### Crystals of space group P3m1 that contain selenium: lattice parameter a, band gap and density

This table covers 10 crystals of space group P3m1 that contain selenium. Its columns hold the lattice parameter a, band gap and density, which we obtain from r2SCAN+SOC calculations in the unnamed code. We obtain the mean atomic mass from the formula alone, not from the calculations.

| crystal | a (Å) | band gap (eV) | mean atomic mass (u) | density (g/cm³) |
|---|---|---|---|---|
| PdTeSe | 3.92 | 0.00 | 104 | 7.670 |
| PtTeSe | 3.90 | 0.00 | 134 | 9.297 |
| NiTeSe | 3.71 | 0.00 | 88 | 7.052 |
| Hg4SeS3 | 4.22 | 0.00 | 122 | 7.624 |
| ZrZnSeC | 3.78 | 0.79 | 62 | 5.233 |
| ZrCdSeC | 4.02 | 1.03 | 74 | 5.352 |
| Ca3SiSe | 4.70 | 1.09 | 45 | 2.631 |
| Cd4SeS3 | 4.21 | 1.17 | 78 | 4.948 |
| MgZrSeC | 3.95 | 1.22 | 52 | 3.881 |
| Zn4SeS3 | 3.85 | 2.10 | 55 | 4.453 |

If we take the 3 crystals that contain tellurium, their band gap averages 0.00 eV. The rest average 1.06 eV. Where the density is higher, the band gap tends to be smaller. Zn4SeS3 and Ca3SiSe break the tendency. The density is higher for Zn4SeS3 (4.453 g/cm³, against 2.631 g/cm³), while the band gap is larger for Zn4SeS3 (2.10 eV, against 1.09 eV). Keep in mind that calculations like these do not reveal whether the crystals can all be made. Some of them exist only on paper.